Exercise: distance to the site's neighbours and change in volume per atom for titanium-doped crystals

We look at 11 titanium-doped crystals. The table gives their distance to the site's neighbours and change in volume per atom. The values were calculated in VASP 6.6.1 with PBE.

```
crystal   crystal structure                                                               defect  mean distance to neighbours (Å)  change in volume (%)
YInN2                P4/mmm                                           Ti-doped, cell of 32 atoms                             2.27                 0.067
Sc3AlN4              I4/mmm                                           Ti-doped, cell of 32 atoms                             2.17                -1.458
LuScB2O6                R-3                                           Ti-doped, cell of 40 atoms                             2.13                -2.188
TaTe4                  Cccm                                           Ti-doped, cell of 30 atoms                             2.88                 0.072
Al5CuWMo             P4/mmm                                           Ti-doped, cell of 32 atoms                             2.81                 0.729
TaNbN2                 Imm2                                           Ti-doped, cell of 36 atoms                             2.22                -0.636
Sc2AlN3                P2/m                                           Ti-doped, cell of 24 atoms                             2.13                -2.059
TaNb2N3               P-6m2                                           Ti-doped, cell of 24 atoms                             2.22                -0.855
Nb2C              CdI2 type                                           Ti-doped, cell of 27 atoms                             2.17                -0.407
HfNbC2                 Pmmm  Ti-doped, +0.8% biaxial strain in the (100) plane, cell of 32 atoms                             2.25                -0.569
TaNb2C3               P-3m1                                           Ti-doped, cell of 24 atoms                             2.22                -0.728
```

The change in volume per atom ranges from -2.188 % for Ti-doped LuScB2O6 to 0.729 % for Ti-doped Al5CuWMo. Crystals with a larger change in volume per atom mostly have a larger distance to the site's neighbours as well. The trend fails for Ti-doped Nb2C and Ti-doped TaNb2N3. Their change in volume per atom values are -0.407 % and -0.855 %. Their distance to the site's neighbours values are 2.17 Å and 2.22 Å. The distance to the site's neighbours of Ti-doped Nb2C is smaller, although its change in volume per atom is larger. Now group the crystals. Those that contain scandium number 3. Their change in volume per atom averages -1.902 %, against -0.291 % for the others.